For 13 crystals that contain indium, the volume per atom and formation energy were calculated with PET-OMat-S. The calculations were run in UPET, and the results are collected in the table. Unlike the other columns, the mean atomic mass follows directly from the formula. It should be kept in mind that some of these crystals exist only on paper. Calculations of this kind do not establish whether they can be made.

```
crystal         structure  volume per atom (Å³)  mean atomic mass (u)  formation energy (eV/atom)
In4SbAs3            P-43m                  31.3                 100.7                     -0.1905
Ga3In2Sb4As            Cm                  31.1                 100.1                     -0.1489
GaIn4Sb2As3            Cm                  31.0                  99.7                     -0.1856
MgIn2Se4            I-42m                  29.6                  81.4                     -0.7473
In3As2N              P3m1                  24.8                  84.7                      0.0500
LiInSn       half-Heusler                  23.4                  80.2                     -0.1182
Ga2In2As3N             Pm                  22.9                  76.0                     -0.0859
In5Cu3                 Pm                  20.7                  95.6                      0.0730
GaIn4N5               R3m                  15.2                  59.9                     -0.0292
Lu3InN4            P4/mmm                  13.4                  87.0                     -1.3905
Y2Sc2In3N7           Imm2                  13.1                  50.7                     -0.9246
YSc3InN5               Cm                  12.5                  40.9                     -1.4486
YAlIn2N4             C2/m                  12.4                  50.2                     -0.5011
```

The volume per atom of In4SbAs3, 31.3 Å³, is the largest value in the table. At the other end, 12.4 Å³ is obtained for YAlIn2N4. A tendency can be seen for the mean atomic mass to be higher in crystals whose volume per atom is larger. MgIn2Se4 and In5Cu3 go against this. Although the volume per atom of MgIn2Se4 (29.6 Å³) is larger than that of In5Cu3 (20.7 Å³), a lower mean atomic mass is obtained for MgIn2Se4: 81.4 u against 95.6 u. A mean volume per atom of 31.1 Å³ is found for the 3 crystals that contain antimony, compared with 18.8 Å³ for the rest.